## Surface energy, density of states near the Fermi level and work function computed for films with (10-10) faces that contain oxygen

For 6 films with (10-10) faces that contain oxygen, surface energy, density of states near the Fermi level and work function were calculated with PBE using Quantum ESPRESSO and are tabulated below.

```
crystal         crystal structure    film  surface energy (J/m²)  DOS within 0.2 eV of the Fermi level (states/eV per atom)  work function (eV)
Ti2O(10-10)             CdI2 type  15.5 Å                   2.61                                                      0.939                3.63
Zr2CO(10-10)                 R-3m   4.7 Å                   2.34                                                      0.671                3.77
Hf2CO(10-10)                 R-3m   4.7 Å                   2.24                                                      0.481                3.82
TiO(10-10)                  P-62m  16.0 Å                   1.92                                                      0.463                3.64
Nb2CO(10-10)                 R-3m   3.7 Å                   1.88                                                      0.448                3.78
Ta2NbO6(10-10)              P-3m1   9.4 Å                   0.48                                                      0.387                4.22
```

Ti2O(10-10) has the highest surface energy (2.61 J/m²), Ta2NbO6(10-10) the lowest surface energy (0.48 J/m²). Sorted by density of states near the Fermi level, the crystals stand in the same order as sorted by surface energy, without exception.